Table of mean nearest-neighbour distance and density for crystals that contain carbon

Calculations with revPBE in the unnamed code gave the mean nearest-neighbour distance and density of 9 crystals that contain carbon, which are listed in the table. Volumes from revPBE are usually slightly larger than measured ones, which makes the densities slightly too low. These calculations did not show whether all of these crystals can be made, and some of them exist only on paper.

| crystal | mean nearest-neighbour distance (Å) | density (g/cm³) |
|---|---|---|
| CrMoC2 (P4/mmm) | 2.124 | 7.25 |
| Sc2Co3Ru3C2 (P-4m2) | 2.131 | 7.86 |
| Sc2Fe3Ru3C2 (P-4m2) | 2.138 | 7.65 |
| Sc2Ni3Ru3C2 (P-4m2) | 2.149 | 7.70 |
| NbCrC2 (P4/mmm) | 2.171 | 6.71 |
| Sc2Cu3Ru3C2 (P-4m2) | 2.171 | 7.56 |
| TaCrC2 (P4/mmm) | 2.176 | 10.20 |
| Sc2Pd3Ru3C2 (P-4m2) | 2.237 | 8.58 |
| K4Cd2CS2 (P4/mmm) | 2.934 | 2.84 |

Of all entries, TaCrC2 had the highest density, at 10.20 g/cm³, and K4Cd2CS2 the lowest, at 2.84 g/cm³. The density and the mean nearest-neighbour distance showed no clear relation in this table.